A table of band gap and electron affinity for films with (010) faces that contain oxygen

Listed below are 10 films with (010) faces that contain oxygen with their band gap and electron affinity, each worked out in VASP with PBEsol.

| crystal | crystal structure | film | band gap (eV) | electron affinity (eV) |
|---|---|---|---|---|
| ZrO2(010) | Pnma | 5.1 Å | 3.6 | 2.20 |
| Ge2N2O(010) | Cc | 8.1 Å | 1.8 | 4.79 |
| Al2O3(010) | Pbcn | 7.2 Å | 2.4 | 3.99 |
| ZrHf2O6(010) | – | 8 Å, Zr at the surface | 2.1 | 1.51 |
| GaHO2(010) | Pnma | 7.4 Å | 2.6 | 4.16 |
| AlHO2(010) | Pnma | 7.1 Å | 3.9 | 2.62 |
| MgZnO2(010) | Pmmn | 4.2 Å | 2.2 | 3.11 |
| ScTaO4(010) | P2/c | 11.4 Å | 4.0 | 3.07 |
| SrSnO2(010) | P2_1/m | 6.6 Å | 2.1 | 1.85 |
| LiYO2(010) | P2_1/c | 9.1 Å | 3.0 | 1.59 |

No crystal here goes above the band gap of ScTaO4(010), which is 4.0 eV, or below that of Ge2N2O(010), which is 1.8 eV. In this table, the electron affinity and the band gap show no clear relation to each other. With electron affinity values of 3.11 eV and 3.07 eV, MgZnO2(010) and ScTaO4(010) are hard to tell apart, but their band gap of 2.2 eV and 4.0 eV sets them clearly apart.